# Formation energy and mean nearest-neighbour distance of crystals that contain platinum

This table holds calculated formation energy and mean nearest-neighbour distance for 6 crystals that contain platinum. The method is rev-vdW-DF2, and the program is VASP 6.6.1. The column with the mean atomic mass needs no calculation. The formula fixes it.

| crystal | formation energy (eV/atom) | mean nearest-neighbour distance (Å) | mean atomic mass (u) |
|---|---|---|---|
| PtMoS4 (P-3m1) | -0.565 | 2.414 | 69.9 |
| TiPtTe2S2 (P2/m) | -0.681 | 2.530 | 93.7 |
| PtMoSe4 (P-3m1) | -0.339 | 2.546 | 101.2 |
| PtSeS (R-3m) | -0.401 | 2.454 | 102.0 |
| Ni2Pt (I4/mmm) | -0.034 | 2.509 | 104.2 |
| PtMoTe4 (P-3m1) | -0.145 | 2.729 | 133.6 |

The formation energy ranges from -0.681 eV/atom for TiPtTe2S2 up to -0.034 eV/atom for Ni2Pt. Crystals with a higher formation energy mostly have a higher mean atomic mass too. PtMoS4 and TiPtTe2S2 go against this. PtMoS4 has the higher formation energy, -0.565 eV/atom to -0.681 eV/atom, while its mean atomic mass of 69.9 u is lower than the 93.7 u of TiPtTe2S2. Of the crystals here, 3 contain sulfur. The formation energy averages -0.549 eV/atom among them and -0.173 eV/atom among the rest. In PtMoS4 -0.565 eV/atom, PtMoSe4 -0.339 eV/atom, PtMoTe4 -0.145 eV/atom, one element moves down its group and the formation energy increases step by step.